For 7 crystals that contain carbon I have computed the band gap and effective hole mass with r2SCAN+rVV10, using VASP 6.6.1. The results are collected in the table below. The crystal structures used here had previously been relaxed with HSE06+D3.

```
crystal	band gap (eV)	hole mass (mₑ)
CS14 (R-3m)	2.77	2.967
CO2 (Pnma)	7.17	4.177
Te2C (Pnma)	1.18	0.755
H3C4S2NO (P-1)	1.40	0.939
H3C5 (P2_1/c)	2.70	1.488
Se2C (Pnma)	2.64	1.601
CS2 (Pnma)	3.45	2.213
```

By and large, effective hole mass and band gap move in the same direction in this table. Consider CS14 and CS2. The effective hole mass is 2.967 mₑ for CS14 and 2.213 mₑ for CS2, so CS14 has the larger effective hole mass. Its band gap, however, is smaller: 2.77 eV, as against 3.45 eV.